**Computed entropy at 298 K, elastic constant C12, linear thermal expansion coefficient at 300 K and density for crystals of three elements**

Below, 7 crystals of three elements are listed together with their entropy at 298 K, elastic constant C12, linear thermal expansion coefficient at 300 K and density. All values were computed in UPET with PET-OMAD-S.

| crystal | structure | entropy at 298 K (J/(K·mol of atoms)) | C12 (GPa) | linear thermal expansion at 300 K (×10⁻⁶/K) | density (g/cm³) |
|---|---|---|---|---|---|
| ScNiSb | half-Heusler | 30.8 | 64 | 11 | 6.8 |
| AlNiCu | P3m1 | 28.7 | 103 | 14 | 6.9 |
| YCo2B2 | I4/mmm | 19.5 | 107 | 8 | 6.6 |
| GaInN2 | I-42d | 20.2 | 123 | 4 | 6.6 |
| HfNiSi | half-Heusler | 27.2 | 97 | 7 | 9.4 |
| ZnCdO2 | P3m1 | 26.8 | 94 | 3 | 6.3 |
| Sc2InN3 | P3m1 | 18.9 | 109 | 4 | 4.7 |

Density and entropy at 298 K are positively correlated in this set: crystals whose density is higher mostly have a higher entropy at 298 K. The trend does not hold for HfNiSi and ScNiSb. Although the density of HfNiSi, 9.4 g/cm³, is higher than that of ScNiSb, 6.8 g/cm³, the entropy at 298 K of HfNiSi (27.2 J/(K·mol of atoms)) is lower than that of ScNiSb (30.8 J/(K·mol of atoms)). Among the entries, 3 crystals contain nickel. Their mean density is 7.7 g/cm³, against 6.0 g/cm³ for the rest of the table.